The values in the following table are elastic constant C13, elastic constant C33, Young's modulus and longitudinal speed of sound for 8 crystals of space group P3m1, all computed with PET-MAD-S 1.6 in UPET 0.3.1.

| crystal | C13 (GPa) | C33 (GPa) | Young's modulus (GPa) | longitudinal speed of sound (km/s) |
|---|---|---|---|---|
| Nb4CS3 | 142 | 304.90 | 231 | 6.7 |
| LaScAlN3 | 84 | 381.57 | 212 | 7.0 |
| AlInSbN | 48 | 146.28 | 81 | 4.6 |
| MgZn6HgS8 | 44 | 132.41 | 72 | 4.9 |
| Si5Sn | 38 | 160.35 | 111 | 6.5 |
| Hg3TeSeS | 31 | 75.90 | 36 | 2.8 |
| CdHg2Te2Se | 27 | 68.55 | 29 | 2.8 |
| K2Sn2SbP | 17 | 42.22 | 43 | 3.6 |

For the 3 entries that contain mercury, the mean longitudinal speed of sound is 3.5 km/s. The remaining entries give 5.7 km/s. Crystals with a higher longitudinal speed of sound tend to have a higher Young's modulus as well, though not in every case. Compare LaScAlN3 and Nb4CS3: longitudinal speed of sound 7.0 km/s and 6.7 km/s, Young's modulus 212 GPa and 231 GPa. Here the crystal with the higher longitudinal speed of sound has the lower Young's modulus, against the trend.